# Minimum direct gaps of crystals that contain calcium

The table below lists the minimum direct gaps of 14 crystals that contain calcium, calculated with HSE06 in VASP. We did not relax the structures again. They had been relaxed earlier with PBE. We did not compute the mean atomic mass. It was obtained from the chemical formula.

```
crystal	structure	mean atomic mass (u)	minimum direct gap (eV)
CaMg2Bi2	P-3m1	101.33	0.9
CaHgSnSe3	P-6	99.38	1.5
CaHgGeSe3	P-6	91.70	1.9
CaPdBr6	R-3	78.24	1.7
SrCaTeS	R3m	71.84	3.2
CaLa2TiO6	R-3	46.18	4.9
CaPdCl6	R-3	44.90	2.4
BaCaTi2O6	P4/mmm	36.91	3.4
CaSc2SnO6	R-3	34.47	5.7
CaPdF6	R-3	32.56	4.3
CaTiSO2	P4/mmm	30.40	2.3
CaF2	fluorite	26.02	9.4
CaMg2N2	P-3m1	23.34	3.1
KCaCO3F	P-6m2	22.60	6.1
```

On the whole, the mean atomic mass tended to be lower where the minimum direct gap was larger. CaLa2TiO6 and CaTiSO2 went against the tendency. The minimum direct gap was larger for CaLa2TiO6 (4.9 eV) than for CaTiSO2 (2.3 eV), while the mean atomic mass of CaLa2TiO6 (46.18 u) was higher than that of CaTiSO2 (30.40 u). CaSc2SnO6 and CaMg2N2 also went against the trend: CaSc2SnO6 had the larger minimum direct gap (5.7 eV against 3.1 eV), yet its mean atomic mass was higher than that of CaMg2N2 (34.47 u against 23.34 u). These calculations said nothing about whether each crystal can be made. Some are known only on paper.